## Crystals that contain nitrogen: mean nearest-neighbour distance and density

We take 9 crystals that contain nitrogen and compare their mean nearest-neighbour distance and density, calculated with PET-MAD-S 1.6+D3(BJ) using UPET. No calculation is needed for the mean atomic mass, since the formula fixes it.

```
crystal    structure  mean nearest-neighbour distance (Å)  mean atomic mass (u)  density (g/cm³)
MoGeN2F4        Amm2                               1.7621                  34.1             3.82
GaBPN           P3m1                               1.7747                  31.4             4.48
TaNO            C2/m                               1.9400                  70.3             8.76
ScAlN2         P-4m2                               1.9600                  25.0             3.39
GaIn3N4           Cm                               2.0449                  58.8             6.82
Sc4AlInN6       Cmmm                               2.1524                  33.8             5.13
Sc2InN3       I4/mmm                               2.2199                  41.1             5.88
Ca3In2N4        C2/c                               2.2386                  45.1             4.83
Ca2HN          P-3m1                               2.4476                  23.8             2.49
```

Plot mean nearest-neighbour distance against mean atomic mass for this set and you get a scatter without an obvious trend. Same mean atomic mass roughly, 34.1 u for MoGeN2F4 and 33.8 u for Sc4AlInN6, but a clear gap in mean nearest-neighbour distance, 1.7621 Å against 2.1524 Å. One limit of these calculations is that they do not show whether the crystals can be made. Some of them are purely on paper.